Here are 16 selenium-doped crystals that contain oxygen, each with its maximum gap near the Fermi level and substitution energy as calculated with PBEsol in VASP.

| crystal | crystal structure | defect | max. gap near the Fermi level (eV) | substitution energy (eV) |
|---|---|---|---|---|
| SiO2 | P3_221 | Se-doped, cell of 27 atoms | 4.0 | 7.71 |
| LiTaO3 | R3c | Se-doped, cell of 40 atoms | 1.8 | 5.65 |
| Ti4Bi2O11 | C2/m | Se-doped, cell of 34 atoms | 2.0 | 5.14 |
| NbGaO4 | C2/m | Se-doped, cell of 36 atoms | 2.0 | 5.02 |
| Ca2Ga2O5 | Ima2 | Se-doped, cell of 36 atoms | 1.9 | 4.91 |
| Li3TaO4 | C2/c | Se-doped, cell of 32 atoms | 2.6 | 4.91 |
| Y2Si2O7 | P2_1/m | Se-doped, cell of 44 atoms | 4.3 | 4.84 |
| SbO2 | C2/c | Se-doped, cell of 36 atoms | 2.0 | 3.77 |
| AlH6ClO4 | C2/c | Se-doped, cell of 48 atoms | 3.6 | 3.26 |
| Li3ClO | Pm-3m | Se-doped, cell of 40 atoms | 4.3 | 2.84 |
| Na3ClO | Pm-3m | Se-doped, cell of 40 atoms | 2.1 | 2.42 |
| Pb2CBr2O3 | P4/mbm | Se-doped, cell of 32 atoms | 2.1 | 2.40 |
| YBi2BrO4 | P4/mmm | Se-doped, cell of 32 atoms | 0.9 | 2.33 |
| MnH4Cl2O2 | C2/m | Se-doped, cell of 36 atoms | 0.5 | 1.97 |
| SrSO3 | P2_1/m | Se-doped, cell of 30 atoms | 4.1 | 1.65 |
| RbYSO | Pmm2 | Se-doped, cell of 32 atoms | 1.3 | 0.36 |

Se-doped Ca2Ga2O5 and Se-doped Y2Si2O7 are almost level in substitution energy, at 4.91 eV and 4.84 eV. In maximum gap near the Fermi level they are well apart, at 1.9 eV and 4.3 eV. The maximum gap near the Fermi level does not follow the substitution energy in any clear way. We consider neutral defects only. Atoms removed or added are exchanged with the pure elements.